Calculated density of states near the Fermi level and defect formation energy of point defects in crystals that contain indium

For 15 point defects in crystals that contain indium, the density of states near the Fermi level and defect formation energy were calculated with PBE. The calculations were performed with VASP 6.6.1, and the results are collected in the table.

<table>
<tr><th>crystal</th><th>crystal structure</th><th>defect</th><th>DOS within 0.4 eV of the Fermi level (states/eV per atom)</th><th>defect formation energy (eV)</th></tr>
<tr><td>Ti4AlInN2</td><td>P-6m2</td><td>Al interstitial, cell of 33 atoms</td><td>0.515</td><td>2.5</td></tr>
<tr><td>BaIn4Si3</td><td>P4/mmm</td><td>In-on-Si antisite (8-fold site), cell of 32 atoms</td><td>0.473</td><td>-0.5</td></tr>
<tr><td>In5Bi</td><td>R-3m</td><td>In vacancy (8-fold site), cell of 23 atoms</td><td>0.467</td><td>0.4</td></tr>
<tr><td>In</td><td>I4/mmm</td><td>N interstitial, cell of 28 atoms</td><td>0.457</td><td>1.3</td></tr>
<tr><td>InSb</td><td>Cmcm</td><td>Sb-on-In antisite (site 1 of 2), cell of 24 atoms</td><td>0.439</td><td>0.2</td></tr>
<tr><td>InPd5P</td><td>P4/mmm</td><td>P interstitial, cell of 29 atoms</td><td>0.394</td><td>2.1</td></tr>
<tr><td>In2Ag</td><td>I4/mcm</td><td>In interstitial, cell of 25 atoms</td><td>0.369</td><td>1.3</td></tr>
<tr><td>ZnInAg6</td><td>P4/mmm</td><td>In vacancy, cell of 31 atoms</td><td>0.301</td><td>0.8</td></tr>
<tr><td>InAg3</td><td>Cu3Au type</td><td>In interstitial, cell of 33 atoms</td><td>0.300</td><td>1.9</td></tr>
<tr><td>MnIn2FeO6</td><td>P-6m2</td><td>O vacancy (next to 3 Fe), cell of 29 atoms</td><td>0.286</td><td>2.8</td></tr>
<tr><td>GaInBiAs</td><td>Pmm2</td><td>In-on-Bi antisite, +2.4% biaxial strain in the (100) plane, cell of 32 atoms</td><td>0.206</td><td>0.2</td></tr>
<tr><td>GaInSbP</td><td>P3m1</td><td>In-on-Sb antisite, cell of 36 atoms</td><td>0.203</td><td>0.6</td></tr>
<tr><td>In3Sb2P</td><td>P3m1</td><td>Sb vacancy (site 1 of 2), cell of 23 atoms</td><td>0.193</td><td>1.9</td></tr>
<tr><td>Ga4In2Sb5P</td><td>Pm</td><td>P-on-Ga antisite (site 4 of 4), cell of 24 atoms</td><td>0.158</td><td>1.6</td></tr>
<tr><td>GaInAsN</td><td>P3m1</td><td>N vacancy, cell of 35 atoms</td><td>0.157</td><td>0.9</td></tr>
</table>

When the crystals are compared by defect formation energy, no consistent trend in the density of states near the Fermi level is observed. The defect formation energy is highest for the O vacancy in MnIn2FeO6 (2.8 eV) and lowest for the In-on-Si antisite in BaIn4Si3 (-0.5 eV).

The defects considered carry no charge, and the pure elements were taken as the reservoirs for exchanged atoms.